For 9 crystals of four elements, the table gives the Young's modulus, Poisson's ratio and Debye temperature as calculated with SevenNet-l3i5+D3(BJ) in SevenNet 0.13.0.

| crystal | Young's modulus (GPa) | Poisson's ratio | elastic Debye temperature (K) |
|---|---|---|---|
| CdHgTeSe (R3m) | 27.86 | 0.3871 | 129.4 |
| Mg2SiGeN4 (Pc) | 230.19 | 0.2672 | 723.2 |
| SrHf2PbO6 (Pmm2) | 189.45 | 0.2922 | 397.1 |
| LaAgSeO (P3m1) | 32.99 | 0.4160 | 163.4 |
| BaCaSn2O6 (P4/mmm) | 213.65 | 0.2601 | 512.4 |
| Y2ScInO6 (R3) | 161.02 | 0.3194 | 472.8 |
| Mg4Al6SO12 (I-43m) | 105.48 | 0.3203 | 552.2 |
| MgHf2CdO6 (R3) | 151.12 | 0.3258 | 386.7 |
| CeCuGeH (P-3m1) | 113.79 | 0.3239 | 321.4 |

Where the Debye temperature is higher, the Poisson's ratio is mostly lower. One exception is Mg4Al6SO12, whose Debye temperature (552.2 K) is higher than that of SrHf2PbO6 (397.1 K) while its Poisson's ratio (0.3203) is higher than that of SrHf2PbO6 (0.2922). For the 3 crystals that contain magnesium, the mean Debye temperature is 554.0 K, compared with 332.8 K for the rest.